Densities of states near the Fermi level computed for crystals that contain bismuth

For 11 crystals that contain bismuth, the table reports densities of states near the Fermi level as obtained from calculations with PBE. These calculations were carried out in FLEUR. The geometries used here come from an earlier relaxation with LDA. The mean atomic mass is not a calculated result. It follows directly from the chemical formula.

| crystal | mean atomic mass (u) | DOS within 0.2 eV of the Fermi level (states/eV per atom) |
|---|---|---|
| HgBi3 (Cu3Au type) | 207 | 0.6 |
| SmBi (rock salt) | 180 | 5.8 |
| GaBi (zinc blende) | 139 | 0.1 |
| Ag3Bi (P-6m2) | 133 | 0.4 |
| LiAlPbBi2 (Pmmm) | 132 | 0.5 |
| Bi4Te3S3 (Immm) | 131 | 0.6 |
| ScBi (rock salt) | 127 | 0.2 |
| LaMn2BiSb (P3m1) | 116 | 0.6 |
| Mg2PbBiBr3 (P4/mmm) | 101 | 0.1 |
| InBiTeO2 (I4mm) | 97 | 0.2 |
| V6BiN2 (P312) | 60 | 0.9 |

No systematic trend links the mean atomic mass to the density of states near the Fermi level in this set.